Calculated density of states near the Fermi level and work function for films with (010) faces

What follows is a table of density of states near the Fermi level and work function for 12 films with (010) faces, all of it calculated with AM05 in SIESTA. I used crystal structures that had already been relaxed with PBEsol.

| crystal | crystal structure | film | DOS within 0.2 eV of the Fermi level (states/eV per atom) | work function (eV) |
|---|---|---|---|---|
| Hf3C2N(010) | Immm | 9.1 Å | 0.151 | 3.04 |
| Si2Ge3Pb(010) | Imm2 | 6.1 Å | 0.276 | 4.61 |
| InAu3BiSb(010) | P2_1/m | 4.1 Å | 0.407 | 4.16 |
| PdPtGe2(010) | Pmc2_1 | 6.2 Å | 0.484 | 4.70 |
| TiPdSi2(010) | Pmc2_1 | 9.5 Å | 0.556 | 4.50 |
| InAgBi(010) | Imm2 | 10.6 Å | 0.559 | 3.95 |
| Mn2AsP(010) | Pmc2_1 | 17.7 Å | 0.603 | 3.37 |
| NiPtSi2(010) | Pmc2_1 | 5.8 Å | 0.632 | 4.53 |
| WMoSi3Ge(010) | Amm2 | 4.6 Å | 0.666 | 4.28 |
| NbW2Mo2(010) | Fmm2 | 4.5 Å | 0.907 | 4.22 |
| FeCo(010) | P2_1/m | 9.9 Å | 0.996 | 4.68 |
| HfTiGe2(010) | Amm2 | 3.8 Å | 1.083 | 3.75 |

HfTiGe2(010) has the highest density of states near the Fermi level here (1.083 states/eV per atom), while Hf3C2N(010) sits at the other end with 0.151 states/eV per atom. Knowing the work function of a crystal in this table does not help much in guessing its density of states near the Fermi level. With a work function of 4.70 eV for PdPtGe2(010) and 4.68 eV for FeCo(010), the two are nearly alike in that respect. Their densities of states near the Fermi level, 0.484 states/eV per atom and 0.996 states/eV per atom, are not.